**Films that contain nickel: density of states near the Fermi level and work function**

The table below lists the density of states near the Fermi level and work function of 15 films that contain nickel, all calculated with LDA in Quantum ESPRESSO. All calculations start from structures relaxed with PBE.

```
crystal          crystal structure                    film  DOS within 0.2 eV of the Fermi level (states/eV per atom)  work function (eV)
Ni2Pd(11-20)                     –  8 Å, Pd at the surface                                                        2.0               5.237
NiPt(110)                   P4/mmm                   9.6 Å                                                        1.7               5.682
NiRu(101)                        –  8 Å, Ni at the surface                                                        1.5               5.493
NiAgRu2(101)                     –  8 Å, Ag at the surface                                                        1.4               4.956
FeNi2(110)                  I4/mmm                   8.9 Å                                                        1.0               5.007
MnNiP(010)                    Pnma                   6.9 Å                                                        0.9               4.915
HfCoNiSi2(100)               I-4m2                   7.5 Å                                                        0.8               4.703
ZnInNiSb(11-20)               P3m1                   6.4 Å                                                        0.7               4.782
MnNi2Si(110)                     –  8 Å, Mn at the surface                                                        0.6               4.910
NiPdGe2(100)                Pmn2_1                   8.8 Å                                                        0.5               4.844
NiSi2(111)                fluorite                   6.3 Å                                                        0.5               4.757
NiIrSi2(100)                Pmn2_1                   5.2 Å                                                        0.5               5.069
BaNi2P2(100)                I4/mmm                   4.0 Å                                                        0.4               4.735
NiSi(001)                     Pnma                  11.3 Å                                                        0.4               4.719
CoNi3Si3Sn(100)                  –  8 Å, Sn at the surface                                                        0.4               4.845
```

Splitting the table by whether the crystals contain silicon gives mean densities of states near the Fermi level of 0.5 states/eV per atom for those 6 and 1.1 states/eV per atom for the rest. Crystals with a larger work function tend to have a higher density of states near the Fermi level as well, although the trend is not without exceptions. CoNi3Si3Sn(100) and HfCoNiSi2(100) run counter to this tendency. CoNi3Si3Sn(100) has the larger work function of the two, 4.845 eV against 4.703 eV, but a lower density of states near the Fermi level, 0.4 states/eV per atom against 0.8 states/eV per atom.